For 10 crystals that contain barium, mean nearest-neighbour distances were calculated with PBEsol in GPAW. The table sums up what came out. The mean atomic mass column is worked out from the formula and is not an output of the calculations.

| crystal | structure | mean atomic mass (u) | mean nearest-neighbour distance (Å) |
|---|---|---|---|
| Ba2NbSbTe6 | P-3m1 | 125 | 3.0214 |
| BaPtSn | P-6m2 | 150 | 2.9568 |
| BaAg5 | P6/mmm | 113 | 2.9024 |
| BaLi3GaTe4 | P-43m | 82 | 2.7966 |
| BaZrN2 | R-3m | 64 | 2.3989 |
| BaSrZrHfO6 | Cm | 59 | 2.1883 |
| Ba2NbInO6 | P4/mmm | 58 | 2.1747 |
| Ba3ZrTi2O9 | Cmmm | 50 | 2.1515 |
| BaZnO2 | P3_121 | 59 | 2.0998 |
| BaTiO3 | I4/m | 47 | 1.9760 |

The mean nearest-neighbour distance is largest for Ba2NbSbTe6, at 3.0214 Å, and smallest for BaTiO3, at 1.9760 Å. Sorting by mean atomic mass mostly sorts by mean nearest-neighbour distance as well: crystals with a higher mean atomic mass generally show a larger mean nearest-neighbour distance. Compare BaZnO2 with Ba2NbInO6: BaZnO2 has the higher mean atomic mass, 59 u against 58 u, and still its mean nearest-neighbour distance is smaller, 2.0998 Å against 2.1747 Å.

These results say nothing about whether each crystal can be made. A few of them exist only on paper.